**The volume per atom and effective electron mass of crystals that contain oxygen from calculation**

For 8 crystals that contain oxygen, the volume per atom and effective electron mass were computed with CP2K using optB88-vdW. The values are collected in the table below.

```
crystal	structure	volume per atom (Å³)	electron mass (mₑ)
GeSnO4	I4_1/a	11.0	0.14
Ge3SnO8	P2	10.3	0.17
HfSnO4	I4_1/a	11.6	0.40
SrHfO3	cubic perovskite	13.9	0.48
SnSiO4	Cc	16.1	0.52
WO2	P6_3/mmc	11.4	0.56
TiO2	P6_222	19.9	1.21
BaMo2Se2O11	Cmc2_1	15.7	2.11
```

At the upper end of the volume per atom values stands TiO2 with 19.9 Å³. The lower end is held by Ge3SnO8, with 10.3 Å³. Broadly speaking, effective electron mass and volume per atom move together: the crystals whose effective electron mass is larger mostly show a larger volume per atom.

A comparison of WO2 with SrHfO3 runs the other way. With 0.56 mₑ against 0.48 mₑ, the effective electron mass of WO2 is larger, while its volume per atom, 11.4 Å³ against 13.9 Å³, is smaller. Taken together, the 4 crystals that contain tin reach a mean volume per atom of 12.2 Å³. For the remaining crystals the mean is 15.2 Å³.